### Minimum direct gap, ionisation energy and electron affinity of films with (11-20) faces from calculation

The minimum direct gap, ionisation energy and electron affinity in this table belong to 12 films with (11-20) faces and result from calculations with RPBE in GPAW. You start from structures that were already relaxed with PBE.

```
crystal	crystal structure	film	minimum direct gap (eV)	ionisation energy (eV)	electron affinity (eV)
LaLuO3(11-20)	–	8 Å, La at the surface	2.84	3.940	1.334
Li2ClF(11-20)	P3m1	14.2 Å	5.63	7.290	1.663
ScInN2(11-20)	–	7 Å, Sc at the surface	1.40	3.653	2.308
GaAlN2(11-20)	P3m1	9.5 Å	2.29	5.665	3.371
Ge(11-20)	P6_3/mmc	16.2 Å, H-capped	0.63	4.100	3.466
MgCd2Te3(11-20)	P3m1	7.0 Å	1.86	5.338	3.482
AlIn2AsP2(11-20)	P3m1	8.3 Å	1.54	5.131	3.644
GaAlSb2(11-20)	P3m1	11.0 Å	1.09	4.777	3.786
Ga2PN(11-20)	P3m1	7.1 Å	1.13	5.295	4.163
InCuTe2(11-20)	P3m1	6.6 Å	0.51	4.695	4.185
InAlN2(11-20)	–	7 Å, Al at the surface	1.10	5.344	4.242
InN(11-20)	–	7 Å, In at the surface	0.69	5.219	4.619
```

Of all entries, Li2ClF(11-20) shows the largest minimum direct gap (5.63 eV) and InCuTe2(11-20) the smallest (0.51 eV). In general, a larger electron affinity goes with a smaller minimum direct gap in this table. Compare Ga2PN(11-20) and Ge(11-20): the electron affinity is 4.163 eV for Ga2PN(11-20) and 3.466 eV for Ge(11-20), while the minimum direct gap is 1.13 eV and 0.63 eV. So Ga2PN(11-20) has the larger electron affinity but a larger minimum direct gap. MgCd2Te3(11-20) likewise departs from the pattern when you set it beside ScInN2(11-20). Its electron affinity is larger (3.482 eV versus 2.308 eV), but its minimum direct gap is larger, with 1.86 eV against 1.40 eV.